The table lists the Debye temperature, minimum optical phonon frequency and shear modulus of 8 crystals of space group I4/mmm. The values were calculated with SevenNet-l3i5 in SevenNet 0.13.0.

| crystal | elastic Debye temperature (K) | min. optical phonon at Γ (cm⁻¹) | shear modulus (GPa) |
|---|---|---|---|
| Cd4CF4 | 239.2 | -53 | 21 |
| K5Br4Cl | 169.7 | 26 | 7 |
| YSc2GaN4 | 661.7 | -116 | 110 |
| SnPb4Se5 | 181.2 | -57 | 21 |
| ZrW2Si2 | 297.5 | 63 | 52 |
| Al2Co2Cu | 414.6 | 128 | 52 |
| YSc2AlN4 | 740.1 | -220 | 120 |
| YSc2InN4 | 591.8 | 156 | 99 |

The table shows a tendency. The higher the Debye temperature, the higher the shear modulus, in most cases. In the series YSc2AlN4 120 GPa, YSc2GaN4 110 GPa, YSc2InN4 99 GPa, one element moves down its group. The shear modulus falls at each step.

The phonon frequencies are given in the table. Any negative entry is an imaginary frequency. Such a frequency indicates that the structure is not stable in this form.